**Calculated Young's modulus and Grüneisen parameter of crystals that contain boron**

The values in this table are calculated Young's modulus and Grüneisen parameter for 15 crystals that contain boron, obtained with PBEsol as implemented in Quantum ESPRESSO.

| crystal | Young's modulus (GPa) | Grüneisen parameter at 300 K |
|---|---|---|
| AlBSbN (R3m) | 150 | 0.85 |
| InBPN (P3m1) | 193 | 0.82 |
| Be2B (antifluorite) | 273 | 1.10 |
| InBN2 (P-4m2) | 293 | 1.32 |
| YB2C2 (P4/mbm) | 323 | 1.21 |
| Al3BN4 (P-43m) | 360 | 0.92 |
| ScB2 (P6/mmm) | 455 | 1.24 |
| TiMo2B6 (R-3m) | 479 | 1.57 |
| ZrB2 (P6/mmm) | 551 | 1.33 |
| TaV2B6 (R-3m) | 557 | 1.61 |
| HfNbB4 (Pmmm) | 560 | 1.59 |
| ZrHf2B6 (R-3m) | 565 | 1.35 |
| TiNb2B6 (R-3m) | 571 | 1.49 |
| HfB2 (P6/mmm) | 581 | 1.36 |
| TiB2 (P6/mmm) | 606 | 1.28 |

Crystals with a larger Grüneisen parameter mostly have a higher Young's modulus as well. TiMo2B6 and TiB2 go against this tendency. The Grüneisen parameter of TiMo2B6 is larger (1.57 against 1.28), yet its Young's modulus is lower: 479 GPa against 606 GPa. TaV2B6 and HfB2 also break the tendency: TaV2B6 has the larger Grüneisen parameter (1.61 against 1.36), yet its Young's modulus is lower (557 GPa against 581 GPa). Averaged over the 4 crystals that contain nitrogen, the Grüneisen parameter is 0.98. For the rest it is 1.38.